This section looks at 9 point defects in crystals that contain phosphorus. For each of them, the change in volume per atom and distance to the site's neighbours were calculated with PBEsol, using VASP.

| crystal | crystal structure | defect | change in volume (%) | mean distance to neighbours (Å) |
|---|---|---|---|---|
| Ga2In3As3P2 | R3m | 16.7% Te | 3.4 | 2.846 |
| CdSnP2 | R3m | 25% Te | 11.0 | 2.810 |
| HfCu2P2 | P-3m1 | Te-doped, cell of 30 atoms | 3.4 | 2.788 |
| RuWP2 | Pmn2_1 | 12.5% Zr | 2.0 | 2.580 |
| AlGa4P5 | R3m | 8.33% Sn | 1.9 | 2.528 |
| Al3Ga2P5 | Cm | 16.7% Zn | −0.6 | 2.347 |
| Al2InP3 | P3m1 | Si-doped, cell of 24 atoms | −1.0 | 2.325 |
| Al7InP4N4 | Cm | 14.3% Ge | 1.7 | 2.115 |
| TiPO4 | Cmcm | 16.7% Ge | 1.8 | 1.752 |

- As a rough trend, the change in volume per atom is larger for crystals whose distance to the site's neighbours is larger.
- An exception is Al3Ga2P5 with 16.7% Zn: its distance to the site's neighbours is larger than that of TiPO4 with 16.7% Ge (2.347 Å against 1.752 Å), yet its change in volume per atom is smaller (−0.6 % against 1.8 %).
- Of the crystals in the table, Ga2In3As3P2 with 16.7% Te has the largest distance to the site's neighbours, at 2.846 Å, and TiPO4 with 16.7% Ge has the smallest distance to the site's neighbours, at 1.752 Å.